In VASP 6.6.1, with PBEsol, the effective hole mass and density were calculated for 10 crystals of space group Pm, and the table reports the results.

```
crystal         hole mass (mₑ)  density (g/cm³)
In6AsP5                  0.081              4.9
Ga7BN8                   0.512              6.0
Al4Ga2As3P3              0.234              3.6
Al3Ga3Sb2As2P2           0.182              4.3
Sc6AlIn3N10              0.566              5.7
ZnAl2SnN4                0.493              5.1
YSc4In3N8                0.588              6.2
Al3InAs4                 0.215              4.3
La3Y3Nb2O14              1.873              6.0
MgCdCu4Si2Se8            0.285              5.1
```

The highest density in the table belongs to YSc4In3N8 (6.2 g/cm³), the lowest to Al4Ga2As3P3 (3.6 g/cm³). Taken over the whole table, a larger effective hole mass is mostly found together with a higher density. An exception is In6AsP5 against Al4Ga2As3P3: In6AsP5 has the higher density of the two (4.9 g/cm³ against 3.6 g/cm³), yet its effective hole mass of 0.081 mₑ is smaller than that of Al4Ga2As3P3 (0.234 mₑ). Of the entries, 4 contain arsenic, and their mean density is 4.3 g/cm³, compared with 5.7 g/cm³ for the remaining crystals.